### Formation energy, bulk modulus and elastic constant C33 of crystals that contain rhodium

The table below gives the calculated formation energy, bulk modulus and elastic constant C33 of 11 crystals that contain rhodium, obtained with PET-OMat-S in UPET.

```
crystal     structure  formation energy (eV/atom)  bulk modulus (GPa)  C33 (GPa)
SmInRh2Bi        I4mm                       -0.36               65.88     104.01
Mn2PdRh        P4/mmm                       -0.21              126.83     193.07
LaYAl4Rh6      P6/mmm                       -0.89              136.26     238.73
Al3Ni2Rh       P4/mmm                       -0.78              167.62     212.87
Ti4CoNiRh2     P4/mmm                       -0.54              168.04     210.35
TaAl2Rh        P4/mmm                       -0.47              169.18     237.68
Co4NiRh          P3m1                        0.06              180.96     366.78
Al4CuRh5       P4/mmm                       -0.88              187.75     292.30
Al3Rh2Ru       P4/mmm                       -0.97              191.45     343.95
NiPt2Rh          P3m1                        0.03              221.75     320.58
Rh6SiGe        P4/mmm                       -0.29              222.54     287.33
```

In most cases a crystal with a higher elastic constant C33 also has a higher bulk modulus. Not every pair fits. Co4NiRh has an elastic constant C33 of 366.78 GPa and Rh6SiGe one of 287.33 GPa, yet the bulk modulus of Co4NiRh (180.96 GPa) is lower than that of Rh6SiGe (222.54 GPa).